## Transverse speed of sound, shear modulus, density and mean nearest-neighbour distance in crystals that contain silver

This table reports calculated transverse speed of sound, shear modulus, density and mean nearest-neighbour distance for 11 crystals that contain silver. The calculations used SevenNet-l3i5 in SevenNet.

| crystal | structure | transverse speed of sound (km/s) | shear modulus (GPa) | density (g/cm³) | mean nearest-neighbour distance (Å) |
|---|---|---|---|---|---|
| AlAg2BSe4 | I-4 | 1.75 | 16.06 | 5.3 | 2.283 |
| Zr4Ti4ZnAg3 | I4mm | 1.97 | 26.42 | 6.8 | 2.875 |
| GaInAg2O4 | P2/c | 2.21 | 33.73 | 6.9 | 2.079 |
| Ag2Sb2Te3Se | I4/mmm | 1.58 | 17.24 | 6.9 | 2.999 |
| AlCoAg | R3m | 2.33 | 38.94 | 7.2 | 2.540 |
| CuAgSn3 | P3m1 | 1.02 | 7.78 | 7.5 | 2.797 |
| Li2Zn2AgAu | P-6m2 | 1.25 | 11.94 | 7.7 | 2.609 |
| CoCu3Ag | Imm2 | 1.99 | 36.08 | 9.1 | 2.513 |
| CoAg4PdSn2 | Pm | 1.39 | 19.01 | 9.8 | 2.820 |
| AgMo3 | Cmmm | 1.73 | 30.03 | 10.1 | 2.714 |
| AlAgAu | R3m | 1.30 | 17.96 | 10.6 | 2.665 |

A higher transverse speed of sound generally goes with a higher shear modulus in this set. The tendency does not hold for AlAg2BSe4 relative to CoAg4PdSn2: with 1.75 km/s against 1.39 km/s, AlAg2BSe4 has the higher transverse speed of sound, but its shear modulus of 16.06 GPa is lower than that of CoAg4PdSn2, 19.01 GPa. The lowest transverse speed of sound in the table is that of CuAgSn3 (1.02 km/s), and the highest transverse speed of sound is that of AlCoAg (2.33 km/s). For AlAg2BSe4 and AgMo3, the transverse speed of sound is almost the same (1.75 km/s versus 1.73 km/s), whereas the shear modulus differs distinctly (16.06 GPa versus 30.03 GPa).